### Computed change in volume per atom, distance to the site's neighbours and substitution energy for mercury-doped crystals

Calculations with MACE-MPA-0+D3(BJ), carried out in MACE, provided the change in volume per atom, distance to the site's neighbours and substitution energy of the 18 mercury-doped crystals given in the table.

| crystal | crystal structure | defect | change in volume (%) | mean distance to neighbours (Å) | substitution energy (eV) |
|---|---|---|---|---|---|
| ZnSnTe2 | R3m | Hg-doped, cell of 28 atoms | 1.288 | 2.792 | 0.7 |
| GaInO3 | R32 | Hg-doped, cell of 40 atoms | 2.643 | 2.351 | 4.7 |
| Al2In3As5 | R3m | Hg-doped, cell of 40 atoms | −0.073 | 2.608 | 0.8 |
| NaLiNb2O6 | R3 | Hg-doped, cell of 40 atoms | 2.340 | 2.433 | 3.9 |
| AlIn5P6 | Pm | Hg-doped, cell of 24 atoms | −0.628 | 2.537 | 0.8 |
| Cu2AgPS4 | I-42m | Hg-doped, cell of 32 atoms | 2.636 | 2.539 | 0.9 |
| InP | zinc blende | Hg-doped, cell of 32 atoms | −0.423 | 2.567 | 0.8 |
| InAlN2 | I-42d | Hg-doped, cell of 40 atoms | 2.351 | 2.231 | 6.5 |
| ZnAl2O4 | spinel | Hg-doped, cell of 28 atoms | 5.711 | 2.230 | 9.3 |
| Ga4In2AsP5 | Cm | Hg-doped, cell of 24 atoms | −0.101 | 2.521 | 0.8 |
| Sc3Al2GaN6 | Cm | Hg-doped, cell of 24 atoms | 3.298 | 2.261 | 5.7 |
| Zn5Te4Se | R3m | Hg-doped, cell of 40 atoms | 1.074 | 2.784 | 0.8 |
| AlGaH6 | Imma | Hg-doped, cell of 32 atoms | 6.386 | 1.921 | 2.7 |
| CsKScAgCl6 | F-43m | Hg-doped, cell of 40 atoms | 1.367 | 2.733 | 0.7 |
| AlGaIn2O6 | P-6m2 | Hg-doped, cell of 40 atoms | 3.596 | 2.192 | 7.6 |
| LiGaS2 | R3m | Hg-doped, cell of 28 atoms | 1.789 | 2.556 | 2.2 |
| Ga4SeS3 | Cm | Hg-doped, cell of 32 atoms | 1.567 | 2.633 | 1.4 |
| AlGa2In3P6 | P3m1 | Hg-doped, cell of 36 atoms | 1.135 | 2.572 | 1.1 |

The largest change in volume per atom in the table is found for Hg-doped AlGaH6, at 6.386 %, and the smallest for Hg-doped AlIn5P6, at −0.628 %. Where the change in volume per atom is larger, the substitution energy is mostly higher too. Counter to this tendency, the substitution energy of Hg-doped AlGaH6 (2.7 eV) is lower than that of Hg-doped InAlN2 (6.5 eV), even though the change in volume per atom of Hg-doped AlGaH6 is larger (6.386 % vs 2.351 %). Another deviation is observed for Hg-doped ZnSnTe2 and Hg-doped AlIn5P6. The larger change in volume per atom is obtained for Hg-doped ZnSnTe2 (1.288 %, against −0.628 % for Hg-doped AlIn5P6), but the substitution energy of Hg-doped ZnSnTe2, 0.7 eV, is lower than the value of 0.8 eV obtained for Hg-doped AlIn5P6. Although the changes in volume per atom of Hg-doped GaInO3 and Hg-doped Cu2AgPS4 are almost equal, at 2.643 % and 2.636 %, their substitution energies are clearly different, at 4.7 eV and 0.9 eV. When the crystals are divided according to whether they contain phosphorus, the mean change in volume per atom is 0.524 % for the 5 that do and 2.564 % for those that do not. Defect energies are reported for neutral defects, with atoms exchanged with the pure elements.